## Crystals of space group Pmmm and their calculated mean nearest-neighbour distance and density of states near the Fermi level

Calculations with VASP 6.6.1 at the PBEsol level supply the mean nearest-neighbour distance and density of states near the Fermi level of the 13 crystals of space group Pmmm assembled in the table.

```
crystal     mean nearest-neighbour distance (Å)  DOS within 0.2 eV of the Fermi level (states/eV per atom)
Mg2Sn2Te3S                               2.9180                                                       0.10
Ba2AuSbSe4                               2.9606                                                       0.20
Na6SiTe                                  2.9042                                                       0.27
Al6PtIr2                                 2.5455                                                       0.40
Ga3In5                                   3.1134                                                       0.43
Ag3Pt3Si2                                2.6769                                                       0.51
Nb4AlGa3                                 2.8013                                                       0.54
TiTaSi2                                  2.5816                                                       0.55
Ta2AlCo                                  2.7029                                                       0.86
MnFeCoPd                                 2.5341                                                       0.87
Fe3Co3Ni2                                2.4500                                                       0.98
FeNi2                                    2.4518                                                       1.02
AlCo2Ni                                  2.4531                                                       1.23
```

The data suggest that the mean nearest-neighbour distance is generally smaller in crystals whose density of states near the Fermi level is higher. One pair that goes against it is Nb4AlGa3 and Al6PtIr2. Although Nb4AlGa3 has the higher density of states near the Fermi level, 0.54 states/eV per atom compared with 0.40 states/eV per atom, its mean nearest-neighbour distance of 2.8013 Å is larger than the 2.5455 Å of Al6PtIr2. Mg2Sn2Te3S has the lowest density of states near the Fermi level in the table, 0.10 states/eV per atom, whereas that of AlCo2Ni, 1.23 states/eV per atom, is the highest. Averaged over the 3 crystals that contain nickel, the density of states near the Fermi level is 1.08 states/eV per atom, while the other crystals average 0.47 states/eV per atom.